Below are the density and volume per atom of 14 crystals of three elements. They were calculated with SevenNet-0. The program was SevenNet 0.13.0.

| crystal | structure | density (g/cm³) | volume per atom (Å³) |
|---|---|---|---|
| LiHS | Pcca | 1.371 | 16.157 |
| MnGa2Se4 | I-42m | 4.738 | 25.547 |
| CaCd2P2 | P-3m1 | 4.749 | 22.858 |
| ZrGeO3 | Amm2 | 4.820 | 14.596 |
| Ta3NbS10 | Pmm2 | 4.995 | 22.707 |
| Nb3VO8 | P2/m | 5.154 | 12.289 |
| SrZrO3 | Imma | 5.237 | 14.386 |
| TaGaO4 | Cmc2_1 | 6.707 | 12.983 |
| Zr2CN | C2/m | 6.786 | 12.752 |
| Co3RuSi4 | R3 | 7.069 | 11.458 |
| Ta2CoO6 | P4_2/mnm | 8.086 | 11.793 |
| Lu3PbS4 | Pm-3m | 8.296 | 21.526 |
| HfMo2N3 | Immm | 10.803 | 10.565 |
| Fe8ReW3 | P3m1 | 13.624 | 12.031 |

Among these crystals, the volume per atom is largest for MnGa2Se4 (25.547 Å³). It is smallest for HfMo2N3 (10.565 Å³). The table shows a tendency. The volume per atom mostly falls as the density grows. Compare Lu3PbS4 with Nb3VO8. The density is higher for Lu3PbS4 (8.296 g/cm³ against 5.154 g/cm³). The volume per atom is larger for Lu3PbS4 (21.526 Å³ against 12.289 Å³). This runs against the tendency. Why is Lu3PbS4 the denser crystal? Its atoms take up more room than those of Nb3VO8. But they are also heavier, with a mean mass of 107.54 u against 38.14 u. Density equals mean atomic mass over volume per atom. The larger mass outweighs the larger volume. Compare CaCd2P2 with ZrGeO3. Their density is close, at 4.749 g/cm³ and 4.820 g/cm³. Their volume per atom is clearly different, at 22.858 Å³ and 14.596 Å³.